### Computed maximum zone-centre phonon frequency without LO shift, minimum optical phonon frequency, mean nearest-neighbour distance and formation energy of crystals of space group I4/mmm

We calculated maximum zone-centre phonon frequency without LO shift, minimum optical phonon frequency, mean nearest-neighbour distance and formation energy for 14 crystals of space group I4/mmm. The method was PET-OMat-S and the program was UPET. The results are collected in the table below.

| crystal | max. phonon at Γ, no LO shift (cm⁻¹) | min. optical phonon at Γ (cm⁻¹) | mean nearest-neighbour distance (Å) | formation energy (eV/atom) |
|---|---|---|---|---|
| Mg2MnNi4RhC2 | 777.3 | 97 | 2.075 | -0.17 |
| BeCu2S2 | 297.2 | -338 | 2.487 | 0.26 |
| MnPd4 | 243.2 | 83 | 2.713 | -0.14 |
| FeCo2Ni2 | 276.2 | 105 | 2.467 | 0.01 |
| GaNi4Sn2Sb | 227.6 | -104 | 2.519 | 0.07 |
| Hf2Pb3S7 | 374.8 | -104 | 2.622 | -0.88 |
| Cu8Pt | 229.4 | 113 | 2.541 | -0.06 |
| TaV2N3 | 654.1 | -41 | 2.034 | -1.03 |
| Al3Cu | 329.3 | 123 | 2.773 | -0.03 |
| Fe2NiPt | 267.6 | 156 | 2.543 | -0.16 |
| Hf2TiC3 | 700.1 | 129 | 2.225 | -0.91 |
| ZrV4N5 | 661.0 | -48 | 2.022 | -1.13 |
| Al3Co4 | 358.5 | 125 | 2.454 | -0.25 |
| Ga2Fe9Ge | 284.1 | 92 | 2.476 | -0.09 |

BeCu2S2 has the highest formation energy in the table, 0.26 eV/atom. At the other end, ZrV4N5 has the lowest formation energy, -1.13 eV/atom. On the whole, a higher formation energy goes with a lower maximum zone-centre phonon frequency without LO shift in this table. A few crystals may not follow this. The tendency does not hold everywhere. Take BeCu2S2 and MnPd4. The formation energy of BeCu2S2 is 0.26 eV/atom and that of MnPd4 is -0.14 eV/atom, so BeCu2S2 has the higher formation energy. Even so, the maximum zone-centre phonon frequency without LO shift of BeCu2S2 is higher than that of MnPd4, 297.2 cm⁻¹ compared with 243.2 cm⁻¹. The 3 crystals that contain copper have a mean formation energy of 0.06 eV/atom. For the rest, the mean is -0.43 eV/atom.

Read the negative entries with care. Each one marks an imaginary frequency, so the structure, as given, is not stable.